## Computed mean nearest-neighbour distance and product of resistivity and mean free path for a set of elemental crystals

The following table gives 14 elemental crystals together with their mean nearest-neighbour distance and product of resistivity and mean free path, as obtained from PBE+D3(BJ) calculations run in VASP 6.6.1.

| crystal | structure | mean nearest-neighbour distance (Å) | resistivity × mean free path (×10⁻¹⁶ Ω m²) |
|---|---|---|---|
| K | bcc | 4.471 | 21.3 |
| Ca | fcc | 3.844 | 12.0 |
| Tl | fcc | 3.461 | 8.0 |
| Tl | hcp | 3.415 | 11.2 |
| Tl | bcc | 3.370 | 9.4 |
| Sn | fcc | 3.359 | 6.2 |
| In | fcc | 3.334 | 7.0 |
| Sn | hcp | 3.314 | 6.8 |
| Sn | bcc | 3.242 | 5.7 |
| Sn | I4_1/amd | 3.028 | 8.3 |
| Au | fcc | 2.900 | 8.4 |
| Ag | fcc | 2.878 | 8.4 |
| Cu | fcc | 2.523 | 6.5 |
| As | Cmce | 2.490 | 95.4 |

The product of resistivity and mean free path and the mean nearest-neighbour distance seem to vary independently in this set of crystals, with no clear pattern linking them. The product of resistivity and mean free path ranges from 5.7 ×10⁻¹⁶ Ω m² for Sn (bcc) up to 95.4 ×10⁻¹⁶ Ω m² for As.